Computed densities of states near the Fermi level of crystals of space group P-6m2

We calculated densities of states near the Fermi level for 11 crystals of space group P-6m2. The method was LDA and the program was GPAW 26.7.0. The results are collected in the table below. Before these calculations, each structure had been relaxed with PBEsol. The mean atomic mass is not a calculated result. It follows directly from the formula of each crystal.

```
crystal    mean atomic mass (u)  DOS within 0.2 eV of the Fermi level (states/eV per atom)
TaVBe2B2                  45.26                                                       0.13
Be3Ga                     24.19                                                       0.19
CsLaTi2S6                 55.99                                                       0.29
GaPd4Ge                   94.67                                                       0.42
TaVBe2C2                  45.66                                                       0.46
Y2Al3Cd3                  74.50                                                       0.56
TaVBe2Ga2                 64.89                                                       0.62
Zr3Hf2In                 124.25                                                       0.90
Co4SiGe                   56.07                                                       0.98
Sc4CdPb                   83.24                                                       1.42
NiAgRh6                   98.00                                                       1.80
```

Compare the columns for mean atomic mass and density of states near the Fermi level. Where the mean atomic mass is higher, the density of states near the Fermi level is mostly higher too. The tendency does not hold everywhere. Take GaPd4Ge and Co4SiGe. The mean atomic mass of GaPd4Ge is 94.67 u and that of Co4SiGe is 56.07 u, so GaPd4Ge has the higher mean atomic mass. Even so, the density of states near the Fermi level of GaPd4Ge is lower than that of Co4SiGe, 0.42 states/eV per atom compared with 0.98 states/eV per atom. The density of states near the Fermi level is highest for NiAgRh6 (1.80 states/eV per atom) and lowest for TaVBe2B2 (0.13 states/eV per atom). It helps to look at a subset. Among the crystals, 4 contain beryllium. Their mean density of states near the Fermi level is 0.35 states/eV per atom, against 0.91 states/eV per atom for the remaining ones. Compare CsLaTi2S6 with Co4SiGe. With a mean atomic mass of 55.99 u and 56.07 u, the two are close. With a density of states near the Fermi level of 0.29 states/eV per atom and 0.98 states/eV per atom, they are not.